**Crystals of space group Amm2, calculated lattice parameter c, band gap and lattice thermal conductivity at 300 K**

The table lists lattice parameter c, band gap and lattice thermal conductivity at 300 K for 10 crystals of space group Amm2, calculated with PBEsol in the unnamed plane-wave code.

```json
[
  {"crystal": "Al3InN4", "c (Å)": 9.0716, "band gap (eV)": 1.9, "lattice thermal conductivity at 300 K (W/(m K))": 80},
  {"crystal": "AlGa3P4", "c (Å)": 10.8898, "band gap (eV)": 1.4, "lattice thermal conductivity at 300 K (W/(m K))": 49},
  {"crystal": "Al3InP4", "c (Å)": 11.1314, "band gap (eV)": 1.3, "lattice thermal conductivity at 300 K (W/(m K))": 31},
  {"crystal": "Ga3AlAs4", "c (Å)": 11.3183, "band gap (eV)": 0.6, "lattice thermal conductivity at 300 K (W/(m K))": 29},
  {"crystal": "Ga4SbAs3", "c (Å)": 11.5407, "band gap (eV)": 0.0, "lattice thermal conductivity at 300 K (W/(m K))": 21},
  {"crystal": "Al2In2As3P", "c (Å)": 11.6410, "band gap (eV)": 0.8, "lattice thermal conductivity at 300 K (W/(m K))": 17},
  {"crystal": "Al2In2BiP3", "c (Å)": 11.7872, "band gap (eV)": 0.0, "lattice thermal conductivity at 300 K (W/(m K))": 9},
  {"crystal": "Ga4Sb3As", "c (Å)": 12.0047, "band gap (eV)": 0.0, "lattice thermal conductivity at 300 K (W/(m K))": 18},
  {"crystal": "AlGa3Sb4", "c (Å)": 12.2330, "band gap (eV)": 0.2, "lattice thermal conductivity at 300 K (W/(m K))": 28},
  {"crystal": "Al3InSb4", "c (Å)": 12.4805, "band gap (eV)": 0.8, "lattice thermal conductivity at 300 K (W/(m K))": 16}
]
```

The highest lattice thermal conductivity at 300 K belongs to Al3InN4 (80 W/(m K)), the lowest to Al2In2BiP3 (9 W/(m K)). The lattice parameter c and the lattice thermal conductivity at 300 K tend to move in opposite directions: a larger lattice parameter c mostly comes with a lower lattice thermal conductivity at 300 K. AlGa3Sb4 does not fit this trend. Its lattice parameter c is larger than that of Al2In2As3P (12.2330 Å against 11.6410 Å), yet its lattice thermal conductivity at 300 K is higher (28 W/(m K) against 17 W/(m K)).

Measured band gaps are usually larger than those calculated with PBEsol.